### Calculated mean nearest-neighbour distance, density of states near the Fermi level and elastic constant C12 of crystals with the fcc structure

The table below lists the mean nearest-neighbour distance, density of states near the Fermi level and elastic constant C12 of 7 crystals with the fcc structure, all of which were calculated with optB86b-vdW in VASP 6.6.1.

```
crystal,mean nearest-neighbour distance (Å),DOS within 0.2 eV of the Fermi level (states/eV per atom),C12 (GPa)
Au,2.914,0.288,151
Ag,2.891,0.266,96
Ti,2.880,1.679,101
Pt,2.792,1.855,238
Pd,2.761,2.157,172
Cu,2.545,0.297,132
Ni,2.466,1.693,170
```

Of all the crystals listed, Pt shows the highest elastic constant C12 (238 GPa) and Ag the lowest (96 GPa). The density of states near the Fermi level and the elastic constant C12 broadly rise together: crystals whose density of states near the Fermi level is higher usually also have a higher elastic constant C12. An exception to the trend appears when Ti is compared with Au. The density of states near the Fermi level of Ti, 1.679 states/eV per atom, is higher than that of Au, 0.288 states/eV per atom, and still its elastic constant C12 is lower, 101 GPa against 151 GPa. For Ti the density of states near the Fermi level is 1.679 states/eV per atom and for Ni it is 1.693 states/eV per atom, so the two hardly differ, yet the elastic constant C12 amounts to 101 GPa in the first case and 170 GPa in the second.